### Computed volume per atom, formation energy and maximum atomic spin moment for crystals that contain cobalt

We calculated the volume per atom, formation energy and maximum atomic spin moment of 12 crystals that contain cobalt with PBE, running the calculations in VASP 6.6.1. The table gathers the results. One column needs no calculation at all: the mean atomic mass comes straight from the formula.

| crystal | structure | mean atomic mass (u) | volume per atom (Å³) | formation energy (eV/atom) | max. spin moment of an atom (μB) |
|---|---|---|---|---|---|
| Mn2FeCoP2 | Pmc2_1 | 47.8 | 11.27 | -0.60 | 2.7 |
| Na2HfCoO4 | C2/m | 43.4 | 11.71 | -2.12 | 2.6 |
| ZnFe4Co8Ge3 | R-3m | 61.1 | 11.74 | -0.16 | 2.9 |
| CoCu2Pt | P4mm | 95.3 | 12.77 | -0.01 | 1.7 |
| CoRh3 | Cu3Au type | 91.9 | 13.47 | 0.05 | 1.9 |
| TiAl2Co | Heusler | 40.2 | 13.92 | -0.30 | 0.7 |
| Hf6Zn16Co7 | Fm-3m | 87.2 | 14.62 | -0.16 | 0.7 |
| HfCoAs | Pnma | 104.1 | 14.93 | -0.81 | 0.0 |
| Sc6Al16Co7 | Fm-3m | 38.4 | 15.13 | -0.57 | 0.0 |
| Ca2Co3P4 | I4/mmm | 42.3 | 15.46 | -0.74 | 0.0 |
| Co2MoAs12 | C2/c | 74.2 | 18.27 | -0.13 | 0.0 |
| In6Co2CuAu3 | P2/m | 121.8 | 20.83 | -0.03 | 0.9 |

A crystal with a larger maximum atomic spin moment will, more often than not, have a smaller volume per atom. The trend breaks for In6Co2CuAu3 and HfCoAs: In6Co2CuAu3 has a larger maximum atomic spin moment (0.9 μB, against 0.0 μB for HfCoAs), but the volume per atom of In6Co2CuAu3 is larger, at 20.83 Å³ against 14.93 Å³.